## Crystals that contain selenium: shear modulus, volume per atom, density and elastic constant C44

I ran PET-OMAD-S calculations in UPET for 7 crystals that contain selenium, and the table collects the resulting shear modulus, volume per atom, density and elastic constant C44. Keep in mind that calculations of this sort leave open whether all of these crystals can be made, and some exist only on paper.

\begin{tabular}{lrrrrr}
\hline
crystal & structure & shear modulus (GPa) & volume per atom (Å³) & density (g/cm³) & C44 (GPa) \\
\hline
GaAuSiSe4 & I-4 & 20 & 24.214 & 5.982 & 27.25 \\
Au2Se & Pn-3m & 7 & 27.689 & 9.454 & 11.90 \\
Li2Mg3As2Se & P4/mmm & 25 & 18.489 & 3.543 & 20.97 \\
ScSe & NiAs type & 41 & 19.912 & 5.167 & 74.12 \\
In4Se3 & R-3m & 17 & 25.278 & 6.533 & 24.02 \\
Zn3HgTe2Se2 & P3m1 & 16 & 26.662 & 6.305 & 12.04 \\
HgCdSe2 & P3m1 & 13 & 28.474 & 6.866 & 11.54 \\
\hline
\end{tabular}

The highest shear modulus in the table belongs to ScSe, at 41 GPa, and the lowest to Au2Se, at 7 GPa. I see a general tendency for the shear modulus to be lower when the density is higher. It is a tendency, not a law. The tendency does not hold for ScSe compared with Li2Mg3As2Se. Although the density of ScSe is higher (5.167 g/cm³ against 3.543 g/cm³), its shear modulus, 41 GPa, is higher than the 25 GPa of Li2Mg3As2Se.